In the following table, 15 crystals that contain cobalt are compared by their densities of states near the Fermi level. These values come from calculations with r2SCAN+rVV10 in the unnamed code. A separate method, PBEsol, was used to relax the crystal structures before these calculations were made. It should be said that the mean atomic mass is taken from the formula and not from the calculations.

```
crystal            mean atomic mass (u)  DOS within 0.2 eV of the Fermi level (states/eV per atom)
CoRu (P4/mmm)                        80                                                       1.16
CoRu (P3m1)                          80                                                       0.92
MnFe4Co5 (P2/m)                      57                                                       0.86
Co2Cu (P2/m)                         60                                                       0.66
Co6Cu (R-3m)                         60                                                       0.65
Al3CoNi2 (P-3m1)                     43                                                       0.64
AlCoAg2 (R-3m)                       75                                                       0.49
CaCo2P2 (I4/mmm)                     44                                                       0.45
Li4ZnIn2Co (R3m)                     48                                                       0.43
Li4In2CoAu (R3m)                     64                                                       0.39
CoNiSi2 (P2_1)                       43                                                       0.39
CoAgGe2 (Pmn2_1)                     78                                                       0.37
MnCo2Si (Heusler)                    50                                                       0.28
Co2NiSi6 (I4/mmm)                    38                                                       0.21
Co2Pt2Si3Ge (Pm)                     83                                                       0.20
```

For this set of crystals, the mean atomic mass does not follow the density of states near the Fermi level in any obvious way.